This table holds calculated volume per atom and maximum atomic spin moment for 14 crystals of three elements. The calculations used PBE as implemented in VASP 6.6.1. The mean atomic mass is not a calculated result. It follows from the formula.

| crystal | mean atomic mass (u) | volume per atom (Å³) | max. spin moment of an atom (μB) |
|---|---|---|---|
| HfAlCo (Amm2) | 88 | 15.19 | 0.0 |
| Zr2CoMo3 (P6_3/mmc) | 88 | 17.21 | 0.0 |
| ZrFeAs (Pnma) | 74 | 15.32 | 0.6 |
| VAl2Sn3 (C222_1) | 77 | 22.03 | 1.0 |
| Mn4GeP8 (I4_1/a) | 42 | 15.83 | 1.1 |
| Sc2Co7B3 (P6/mmm) | 45 | 10.94 | 1.6 |
| YCr3Fe9 (Imm2) | 57 | 12.54 | 2.2 |
| Nd2Ir2O7 (Fd-3m) | 71 | 12.83 | 2.8 |
| VCr2Te4 (C2/m) | 95 | 24.54 | 3.3 |
| LuMnPb4 (P2/m) | 176 | 27.46 | 3.5 |
| FeCO3 (R-3c) | 23 | 9.90 | 3.6 |
| Mn2GeSn3 (I4_1/amd) | 90 | 21.07 | 3.6 |
| Mn2TeSe (R3m) | 79 | 28.98 | 4.4 |
| MnCd3O4 (Pm-3m) | 57 | 13.13 | 4.5 |

In most cases, the volume per atom is larger where the mean atomic mass is higher. Nd2Ir2O7 runs against this: its mean atomic mass is higher than that of Mn4GeP8 (71 u against 42 u), yet its volume per atom is smaller (12.83 Å³ against 15.83 Å³). The largest volume per atom belongs to Mn2TeSe, at 28.98 Å³. The smallest volume per atom belongs to FeCO3, at 9.90 Å³.